## Lattice parameter a and formation energy of crystals with the rock-salt structure

Below you'll find the lattice parameter a and formation energy of 6 crystals with the rock-salt structure. Everything was calculated in VASP at the r2SCAN+D4 level. The mean atomic mass is fixed by the formula alone and isn't an output of the calculations.

| crystal | mean atomic mass (u) | a (Å) | formation energy (eV/atom) |
|---|---|---|---|
| LuN | 94.5 | 4.712 | -2.305 |
| LiCl | 21.2 | 5.085 | -2.125 |
| LuS | 103.5 | 5.336 | -2.213 |
| LuSe | 127.0 | 5.577 | -1.841 |
| CdSe | 95.7 | 5.667 | -0.655 |
| LuTe | 151.3 | 5.993 | -1.295 |

The range of formation energy runs from -2.305 eV/atom for LuN up to -0.655 eV/atom for CdSe. In most cases, a crystal with a higher formation energy also has a larger lattice parameter a. LiCl and LuS don't follow the trend. The formation energy of LiCl is -2.125 eV/atom, that of LuS -2.213 eV/atom, yet LiCl has the smaller lattice parameter a: 5.085 Å against 5.336 Å. Here's a clean series where only one element changes down the group: LuS -2.213 eV/atom, LuSe -1.841 eV/atom, LuTe -1.295 eV/atom. Formation energy climbs at each step.